Bulk modulus, volume per atom and density of crystals that contain magnesium, a worked exercise

The bulk modulus, volume per atom and density of 9 crystals that contain magnesium appear in the table that follows. They come from calculations with SevenNet-l3i5, carried out in SevenNet 0.13.0.

| crystal | structure | bulk modulus (GPa) | volume per atom (Å³) | density (g/cm³) |
|---|---|---|---|---|
| MgGa4CdO8 | F-43m | 160 | 11.414 | 5.6 |
| Mg4ZnCd2O7 | Cm | 144 | 10.989 | 5.4 |
| MgZnSn2O6 | R3 | 141 | 11.834 | 5.9 |
| MgZnO2 | Cm | 120 | 12.329 | 4.1 |
| MgO | P6_3mc | 115 | 12.300 | 2.7 |
| Mg4SiGe2SnO12 | P1 | 108 | 11.430 | 4.2 |
| Mg2Cu3Au | R-3m | 97 | 15.620 | 7.7 |
| SrMg2N2 | P4mm | 68 | 16.860 | 3.2 |
| MgZn2Si2GeP6 | Cm | 59 | 20.817 | 3.1 |

The bulk modulus and the volume per atom broadly move in opposite directions: the crystals with a higher bulk modulus are, for the most part, those with a smaller volume per atom. Compare MgZnO2 with Mg4SiGe2SnO12: MgZnO2 has the higher bulk modulus, 120 GPa as against 108 GPa, and yet its volume per atom (12.329 Å³) is larger than that of Mg4SiGe2SnO12 (11.430 Å³). Calculations of this kind do not show whether all of these crystals can be made, and some of them exist only on paper.